Each row is one of 15 crystals of space group F-43m. The columns hold elastic constant C12, volume per atom and elastic constant C11. The values come from SevenNet-l3i5 calculations run in SevenNet.

```
crystal    C12 (GPa)  volume per atom (Å³)  C11 (GPa)
MnCoNiSi       227.4                 11.26      194.9
HfTaW4         206.0                 18.01      314.1
MnCoNiGe       193.1                 11.92      169.4
MnCoNi2        189.2                 11.01      177.9
TaMnAlIr       183.5                 14.45      187.0
LiBeCuIr       172.7                 11.01      234.7
TiAlWMo        172.4                 15.68      218.9
GaNiCuAu       160.8                 13.90      144.3
MgAl4CdO8      154.5                 10.36      240.7
MnCoNiPb       120.1                 14.34      138.7
HfSiO4          97.3                 23.38      127.1
ZrSiO4          94.4                 24.07      119.7
MoTeBr          32.9                 26.08       67.4
CsLiCrO4        23.7                 20.45       31.6
Na2InSn         22.1                 27.26       19.1
```

The volume per atom ranges from 10.36 Å³ for MgAl4CdO8 to 27.26 Å³ for Na2InSn. Crystals with a higher elastic constant C11 mostly have a smaller volume per atom. Compare HfTaW4 with MnCoNi2. The elastic constant C11 of HfTaW4, 314.1 GPa, is higher than the 177.9 GPa of MnCoNi2. The volume per atom of HfTaW4, 18.01 Å³, is larger than the 11.01 Å³ of MnCoNi2. This goes against the tendency. The mean volume per atom is 12.49 Å³ for the 5 crystals that contain nickel. For the remaining crystals it is 19.07 Å³.